# Mean nearest-neighbour distance and density of crystals of space group Fd-3m that contain oxygen

Calculated with PET-OMat-S+D3(BJ) in UPET, the mean nearest-neighbour distance and density of 8 crystals of space group Fd-3m that contain oxygen are listed here.

| crystal | mean nearest-neighbour distance (Å) | density (g/cm³) |
|---|---|---|
| NiO2 | 1.8679 | 5.01 |
| SnO2 | 1.9244 | 2.85 |
| V2Cd2O7 | 1.9610 | 5.78 |
| Ta2Cd2O7 | 2.0566 | 8.12 |
| Ru2Bi2O7 | 2.0601 | 8.84 |
| Nb2Cd2O7 | 2.0675 | 6.01 |
| Sm2Hf2O7 | 2.1329 | 8.65 |
| Nd2Hf2O7 | 2.1420 | 8.32 |

Mean nearest-neighbour distance ranges from 1.8679 Å for NiO2 to 2.1420 Å for Nd2Hf2O7. Broadly, density rises with mean nearest-neighbour distance. The tendency fails for Nd2Hf2O7 and Ru2Bi2O7: mean nearest-neighbour distance 2.1420 Å against 2.0601 Å, density 8.32 g/cm³ against 8.84 g/cm³. The crystal with the larger mean nearest-neighbour distance, Nd2Hf2O7, has the lower density. Ru2Bi2O7 and Nb2Cd2O7 match in mean nearest-neighbour distance (2.0601 Å against 2.0675 Å) but not in density (8.84 g/cm³ against 6.01 g/cm³).